# Crystals that contain selenium and their elastic constant C44, Young's modulus and mean nearest-neighbour distance

The table lists the elastic constant C44, Young's modulus and mean nearest-neighbour distance of 8 crystals that contain selenium. All values were calculated with PET-OMat-S in UPET.

| crystal | C44 (GPa) | Young's modulus (GPa) | mean nearest-neighbour distance (Å) |
|---|---|---|---|
| NaLiSe (half-Heusler) | 7 | 26.65 | 2.810 |
| Mg2Pb3Se2S3 (R3m) | 38 | 70.23 | 2.848 |
| Sr3Te2Se (P-6m2) | 20 | 48.81 | 3.287 |
| CdPbSe2 (P4/mmm) | 17 | 64.19 | 2.999 |
| CaMgSc4Se8 (F-43m) | 26 | 39.16 | 2.682 |
| HgPbTeSe (P3m1) | 2 | 8.76 | 2.850 |
| Be3CdSeS3 (R3m) | 33 | 100.18 | 2.189 |
| Li2VSe2 (P-4m2) | 10 | 29.53 | 2.560 |

The mean nearest-neighbour distance ranges from 2.189 Å for Be3CdSeS3 to 3.287 Å for Sr3Te2Se. The elastic constant C44 and the mean nearest-neighbour distance show no clear relation in this table.